Calculations with VASP at the r2SCAN+rVV10 level furnish the band gap, ionisation energy and electron affinity of the 14 sheets that contain sulfur collected in the following table. All structures had been relaxed beforehand at the PBE+D3(BJ) level.

| crystal | form | band gap (eV) | ionisation energy (eV) | electron affinity (eV) |
|---|---|---|---|---|
| ZrSnS4 | 3 layers | 0.42 | 6.9 | 6.4 |
| ZrS2 | parallel, S over a deeper S | 1.31 | 6.7 | 5.4 |
| SnS2 | turned 180°, S over S | 1.73 | 7.1 | 5.3 |
| ZrHf4S10 | 2 layers | 1.41 | 6.7 | 5.3 |
| ZrHf2S6 | single layer | 1.49 | 6.7 | 5.2 |
| HfS2 | 2 layers | 1.46 | 6.7 | 5.2 |
| Bi2Se2S | turned 180°, Se over Bi | 0.81 | 5.9 | 5.0 |
| PtSnS4 | single layer | 1.43 | 6.4 | 5.0 |
| Bi2Te2S | 3 layers | 0.60 | 5.2 | 4.6 |
| InS | parallel, S over In | 1.82 | 6.4 | 4.5 |
| TaReS4 | single layer | 1.44 | 5.9 | 4.5 |
| Al2SeS | single layer | 2.37 | 6.3 | 3.9 |
| Ga2SeS | 4 layers | 1.84 | 5.6 | 3.8 |
| ZnPS3 | 2 layers | 2.68 | 6.3 | 3.6 |

There is a general tendency for the ionisation energy to be higher in those crystals whose electron affinity is larger. Compare Bi2Te2S with ZnPS3. With 4.6 eV against 3.6 eV, Bi2Te2S has a larger electron affinity, yet its ionisation energy of 5.2 eV is lower than the 6.3 eV of ZnPS3.